Computed work function and density of states near the Fermi level for films with (001) faces

For 10 films with (001) faces, the work function and density of states near the Fermi level given in the table were obtained from WC calculations performed with Quantum ESPRESSO. All calculations were carried out on structures that had been relaxed beforehand using PBE.

| crystal | crystal structure | film | work function (eV) | DOS within 0.2 eV of the Fermi level (states/eV per atom) |
|---|---|---|---|---|
| TiGe2(001) | Fddd | 11.0 Å | 4.2 | 0.76 |
| Rh(001) | fcc | 11.5 Å | 5.2 | 1.51 |
| AlGaSn(001) | – | 9 Å, Sn at the surface | 4.1 | 0.51 |
| TiN(001) | rock salt | 6.4 Å | 3.0 | 0.40 |
| CdNiO2(001) | – | 8 Å, Cd at the surface | 4.0 | 0.47 |
| HfC(001) | rock salt | 7.0 Å | 4.0 | 0.16 |
| Fe(001) | fcc | 8.7 Å | 4.8 | 1.00 |
| VO2(001) | P4_2/mnm | 7.1 Å | 4.8 | 0.46 |
| WO2(001) | P4_2/mnm | 6.8 Å | 4.1 | 0.17 |
| ZnNiO2(001) | – | 8 Å, Zn at the surface | 3.9 | 0.21 |

In general, a higher density of states near the Fermi level goes along with a larger work function in this set. This trend does not hold for every pair, however. Of TiN(001) and HfC(001), TiN(001) has the higher density of states near the Fermi level (0.40 states/eV per atom against 0.16 states/eV per atom), yet its work function (3.0 eV) is smaller than that of HfC(001) (4.0 eV). Of all entries, Rh(001) shows the largest work function, 5.2 eV, and TiN(001) the smallest, 3.0 eV.